For 10 crystals of space group Pmm2 that contain sulfur, density, formation energy and lattice parameter a were calculated with PBE+D3(BJ) using the unnamed plane-wave code. The results are given below.

| crystal | density (g/cm³) | formation energy (eV/atom) | a (Å) |
|---|---|---|---|
| TiReMo2S8 | 5.520 | -0.929 | 3.1860 |
| VSn3S8 | 4.488 | -0.376 | 3.5064 |
| TiReW2S8 | 6.895 | -0.901 | 3.1908 |
| TaMo3S8 | 5.708 | -1.050 | 3.1906 |
| TiReWMoS8 | 6.224 | -0.913 | 3.1863 |
| NbVW2S8 | 6.066 | -1.014 | 3.1895 |
| Hf3ReS8 | 6.732 | -1.244 | 3.3857 |
| NbMo3S8 | 5.030 | -1.048 | 3.1900 |
| VMo3S8 | 4.850 | -1.008 | 3.1479 |
| Ti3ReS8 | 4.542 | -1.144 | 3.2269 |

The lattice parameter a ranges from 3.1479 Å for VMo3S8 to 3.5064 Å for VSn3S8. Within this set, formation energy does not follow lattice parameter a in any clear way. The mean lattice parameter a is 3.1802 Å among the 5 crystals that contain molybdenum and 3.2999 Å among the rest.